Collected here are the band gap and mean nearest-neighbour distance of 6 single layers. None of the values is taken from experiment, since each was obtained in an r2SCAN+D3(BJ) calculation with the unnamed code.

```
crystal   band gap (eV)  mean nearest-neighbour distance (Å)
ZrSnTe4           0.000                               2.9154
As                1.958                               2.4730
W2N3              0.000                               2.0456
ZrSn3Se8          0.384                               2.6986
NbF4              0.000                               1.9342
Sn4TeS7           1.142                               2.6013
```

Sorting the crystals by mean nearest-neighbour distance does not bring their band gap into any recognizable order.